### Maximum shift of a host atom, outward shift of the neighbours and gap between filled and empty levels for a set of point defects in crystals that contain carbon

Table 1 lists the maximum shift of a host atom, outward shift of the neighbours and gap between filled and empty levels of 11 point defects in crystals that contain carbon, calculated at the PBE level with VASP 6.6.1.

\begin{tabular}{lrrrrr}
\hline
crystal & crystal structure & defect & max. shift of a host atom (Å) & mean outward shift of neighbours (Å) & gap between filled and empty levels (eV) \\
\hline
SiC & P3m1 & C-on-Si antisite (site 1 of 5), cell of 40 atoms & 0.2 & -0.18 & 1.7 \\
ZnCdC2O6 & R-3 & Zn-on-Cd antisite, cell of 40 atoms & 0.1 & -0.13 & 3.0 \\
Si5SnC6 & P3m1 & C vacancy (site 3 of 6), cell of 35 atoms & 0.2 & -0.02 & 0.0 \\
HfTi2Si3C6 & P31m & Hf-on-Ti antisite, cell of 36 atoms & 0.1 & 0.09 & 1.1 \\
Si2GeC3 & P3m1 & Ge vacancy, cell of 23 atoms & 0.2 & 0.17 & 0.0 \\
Al4C3 & R-3m & Al vacancy (1-fold site), cell of 27 atoms & 0.3 & 0.20 & 0.0 \\
SiC4 & R3m & C vacancy (site 4 of 8), cell of 39 atoms & 0.3 & 0.21 & 0.1 \\
Si2CO6 & C2 & Si-on-C antisite, cell of 36 atoms & 0.2 & 0.21 & 6.0 \\
ZrSi5C6 & R3 & Zr-on-Si antisite (site 3 of 3), cell of 24 atoms & 0.3 & 0.25 & 1.2 \\
Si4GeC3 & I-42m & Ge-on-C antisite (site 2 of 2), cell of 32 atoms & 0.4 & 0.36 & 0.0 \\
Zn5TeC2 & P-62m & Te-on-C antisite, −2\% biaxial strain in the (0001) plane, cell of 24 atoms & 1.1 & 0.44 & 0.0 \\
\hline
\end{tabular}

- There is a clear tendency for the outward shift of the neighbours to be larger in crystals whose maximum shift of a host atom is larger.
- For the C-on-Si antisite in SiC and the Hf-on-Ti antisite in HfTi2Si3C6, the trend does not hold: the maximum shift of a host atom is 0.2 Å for the C-on-Si antisite in SiC and 0.1 Å for the Hf-on-Ti antisite in HfTi2Si3C6, whereas the outward shift of the neighbours is −0.18 Å and 0.09 Å, respectively, so the outward shift of the neighbours of the C-on-Si antisite in SiC is smaller.
- The Te-on-C antisite in Zn5TeC2 shows the largest outward shift of the neighbours in the set, 0.44 Å, and the C-on-Si antisite in SiC the smallest, −0.18 Å.